# Mean nearest-neighbour distance and density of crystals that contain palladium

We list below the mean nearest-neighbour distance and density of 7 crystals that contain palladium. None of these numbers is measured: all come from PET-MAD-S 1.6 calculations run in UPET.

```
crystal     structure  mean nearest-neighbour distance (Å)  density (g/cm³)
Pd4S          P-42_1c                               2.3531           10.136
ZnCu3Pd2        P-3m1                               2.5524            9.947
PdPt5Ge3         Amm2                               2.5000           15.376
Pd2As           P-62m                               2.5318           10.138
PdAs2O6         P-31m                               1.8817            6.163
LiAg3Pd2H4       Amm2                               1.8423            8.136
Au3Pd            C2/m                               2.8506           16.962
```

Crystals with a higher density mostly have a larger mean nearest-neighbour distance as well. PdPt5Ge3 and ZnCu3Pd2 go against the tendency. Although the density of PdPt5Ge3 is higher (15.376 g/cm³ versus 9.947 g/cm³), its mean nearest-neighbour distance is smaller than that of ZnCu3Pd2 (2.5000 Å versus 2.5524 Å).